The following table gives the maximum shift of a host atom and gap between filled and empty levels for 10 point defects in crystals that contain oxygen. These values come from PBEsol calculations carried out in VASP.

```
crystal    crystal structure                                               defect  max. shift of a host atom (Å)  gap between filled and empty levels (eV)
MgZnO2                    Cm           Mg vacancy (site 1 of 2), cell of 35 atoms                           0.60                                       0.0
CdO              zinc blende                    Li interstitial, cell of 33 atoms                           0.20                                       0.0
ZrHfTi2O8                 Pm            O vacancy (site 8 of 8), cell of 23 atoms                           0.19                                       0.1
AlHO2                 Pmn2_1                          H vacancy, cell of 31 atoms                           0.05                                       0.4
MgZnCdO3              P2_1/m                  Zn-on-Mg antisite, cell of 24 atoms                           0.03                                       0.7
AlGaCu2O4              P-3m1  O vacancy (next to 3 Al and 1 Cu), cell of 31 atoms                           0.38                                       1.3
AlCuO2              P6_3/mmc                          O vacancy, cell of 31 atoms                           0.35                                       1.8
ZrHf2TiO8                 P2    Zr-on-Hf antisite (site 2 of 2), cell of 36 atoms                           0.02                                       3.0
ZrHfO4                I4_1md                     O interstitial, cell of 25 atoms                           0.72                                       3.5
AlGaO3                   R-3                  Al-on-Ga antisite, cell of 40 atoms                           0.06                                       4.2
```

No systematic trend connects the maximum shift of a host atom with the gap between filled and empty levels in the table. The O interstitial in ZrHfO4 has the largest maximum shift of a host atom in the table, and the Zr-on-Hf antisite in ZrHf2TiO8 has the smallest maximum shift of a host atom.